### Calculated Debye temperature and shear modulus for crystals that contain mercury

Here are the Debye temperature and shear modulus for 12 crystals that contain mercury. All values were calculated with SevenNet-l3i5, using SevenNet 0.13.0.

```
crystal	elastic Debye temperature (K)	shear modulus (GPa)
CuAgHgI4 (P222)	102	5.9
KHgCl3 (cubic perovskite)	168	9.3
CdHg4Te5 (Imm2)	132	12.1
MgZnHg3Te5 (Cm)	148	13.3
Cu2HgSnTe4 (Aem2)	157	13.9
MgZnHg2Se4 (I-42m)	175	15.1
Zn2Hg2Te3S (Pmm2)	166	15.5
ZnHgSeS (R3m)	183	15.9
Zn2Hg2Se3S (Pm)	181	16.3
Ba2MnHgO4 (P4/mmm)	224	21.6
Lu4MgHgS8 (F-43m)	234	23.8
Ta5NbHgSn (Pmm2)	202	37.0
```

Of all the crystals here, Lu4MgHgS8 has the highest Debye temperature (234 K), while CuAgHgI4 has the lowest (102 K). There is a general tendency for the shear modulus and the Debye temperature to rise together, though not in every case.

MgZnHg3Te5 and KHgCl3 go against this. The shear modulus of MgZnHg3Te5 is higher (13.3 GPa against 9.3 GPa), but its Debye temperature is lower than that of KHgCl3 (148 K against 168 K). On average, the Debye temperature is 151 K for the 4 crystals that contain tellurium and 184 K for the remaining ones.